Distance to the site's neighbours and substitution energy of point defects in crystals that contain titanium

This table gives calculated distance to the site's neighbours and substitution energy for 15 point defects in crystals that contain titanium. The method is PBEsol, and the calculations were done in Quantum ESPRESSO 7.5.

```
crystal,crystal structure,defect,mean distance to neighbours (Å),substitution energy (eV)
Sr3Ti2O7,I4/mmm,"Ca-doped, cell of 48 atoms",2.726,0.369
TiPd3,Cu3Au type,"Hf-doped, cell of 32 atoms",2.771,-0.859
Zr2HfTiO8,Pm,"Cl-doped, cell of 24 atoms",2.539,3.650
Ti2TaWN4,P3m1,"O-doped, cell of 32 atoms",2.195,-0.544
TiMnO3,R-3,"V-doped, cell of 40 atoms",1.960,2.332
Hf3TiC4,Pm-3m,"B-doped, cell of 32 atoms",2.315,1.075
TiN,NiAs type,"Cl-doped, cell of 36 atoms",2.286,4.121
Sr2ZrTiO6,I4/m,"Ca-doped, cell of 30 atoms",2.801,0.271
Ti2AlN,P6_3/mmc,"O-doped, cell of 32 atoms",2.087,-1.120
TiSiC2,P3m1,"P-doped, cell of 48 atoms",2.273,0.059
Ti4C3,R-3m,"Hg-doped, cell of 28 atoms",2.383,3.510
TiSnPb2O6,P4mm,"Ta-doped, cell of 40 atoms",2.005,-3.392
TiC,rock salt,"Sc-doped, cell of 32 atoms",2.207,1.323
HfTi3O8,C222,"N-doped, cell of 36 atoms",2.053,5.044
BaSrTi2O6,I4mm,"F-doped, cell of 40 atoms",2.137,-0.650
```

At one end of the substitution energy column stands N-doped HfTi3O8 with 5.044 eV. At the other end stands Ta-doped TiSnPb2O6 with −3.392 eV. Between the substitution energy and the distance to the site's neighbours, this table shows no clear connection. Defect energies are for neutral defects, with atoms exchanged with the pure elements.